# Density and volume per atom of crystals that contain arsenic

This table contains 16 crystals that contain arsenic. Their density and volume per atom were computed with CHGNet 0.3.0 in the chgnet package. The mean atomic mass is not a result of the calculations but follows from the chemical formula.

```
crystal	density (g/cm³)	volume per atom (Å³)	mean atomic mass (u)
BaCo2As2 (I4/mmm)	6.75	19.92	81
LuAl2InAs4 (P4/mmm)	6.19	21.56	80
CaCd2As2 (P-3m1)	5.53	24.92	83
InAs (zinc blende)	5.32	29.60	95
Ga4SbAs3 (P-43m)	5.12	25.33	78
AlB4SbAs4 (Cm)	4.91	16.64	49
Ga4As3P (R3m)	4.86	22.84	67
Zn2As2O7 (C2/m)	4.76	12.44	36
Al2Ga2Sb3As (R3m)	4.71	27.90	79
Ga2AsP (P3m1)	4.61	22.08	61
Cd2AsCl (P3m1)	4.45	31.27	84
Al3InAs4 (Amm2)	4.12	24.94	62
Al2SbAs (R3m)	3.96	26.26	63
LiMnAsO4 (Pnma)	3.92	12.14	29
Al2Ga2AsP3 (Amm2)	3.50	21.41	45
Al6AsP5 (P3m1)	2.55	21.27	33
```

- As a rule, crystals whose volume per atom is larger also have a higher mean atomic mass.
- An exception is formed by Al3InAs4 and BaCo2As2: Al3InAs4 has the larger volume per atom (24.94 Å³ against 19.92 Å³), yet its mean atomic mass is lower (62 u against 81 u).
- Likewise, Al2SbAs is found to have a larger volume per atom than LuAl2InAs4, 26.26 Å³ as opposed to 21.56 Å³, while its mean atomic mass is nevertheless lower, with 63 u for Al2SbAs and 80 u for LuAl2InAs4.
- Although the volume per atom is almost equal for LuAl2InAs4 (21.56 Å³) and Al6AsP5 (21.27 Å³), the mean atomic mass differs markedly, being 80 u and 33 u respectively.
- The volume per atom ranges from 12.14 Å³ for LiMnAsO4 to 31.27 Å³ for Cd2AsCl.